**Calculated values: density, mean nearest-neighbour distance and formation energy of crystals of space group Amm2 that contain silver**

The table below lists density, mean nearest-neighbour distance and formation energy for 7 crystals of space group Amm2 that contain silver, calculated with PBE in VASP 6.6.1. Mean atomic mass is fixed by composition and is listed for reference, not as a result.

\begin{tabular}{lrrrr}
\hline
crystal & density (g/cm³) & mean atomic mass (u) & mean nearest-neighbour distance (Å) & formation energy (eV/atom) \\
\hline
KAgH2O2 & 3.66 & 30.2 & 1.517 & -0.8209 \\
Cd4Cu7Ag & 8.88 & 83.5 & 2.639 & 0.0269 \\
NaAgAuAs & 8.14 & 100.7 & 2.695 & -0.2044 \\
Cu3AgAu2Sn2 & 11.12 & 116.2 & 2.786 & 0.0140 \\
Y4Mg2Ni2CuAg & 5.28 & 69.3 & 2.796 & -0.3487 \\
In2Ag8AuSb & 10.01 & 117.6 & 2.931 & -0.0065 \\
Ag2AuSn & 11.33 & 132.9 & 2.972 & -0.0486 \\
\hline
\end{tabular}

The mean nearest-neighbour distance of Ag2AuSn is the largest in the set (2.972 Å), and that of KAgH2O2 is the smallest (1.517 Å). There is a positive tendency between mean nearest-neighbour distance and mean atomic mass. Where the mean nearest-neighbour distance is larger, the mean atomic mass is mostly higher too. Compare Y4Mg2Ni2CuAg with NaAgAuAs: mean nearest-neighbour distance 2.796 Å against 2.695 Å, so Y4Mg2Ni2CuAg has the larger mean nearest-neighbour distance. Its mean atomic mass, 69.3 u, is still lower than the 100.7 u of NaAgAuAs. The mean nearest-neighbour distance of Cu3AgAu2Sn2 (2.786 Å) is close to that of Y4Mg2Ni2CuAg (2.796 Å). Their mean atomic mass values, 116.2 u and 69.3 u, are not.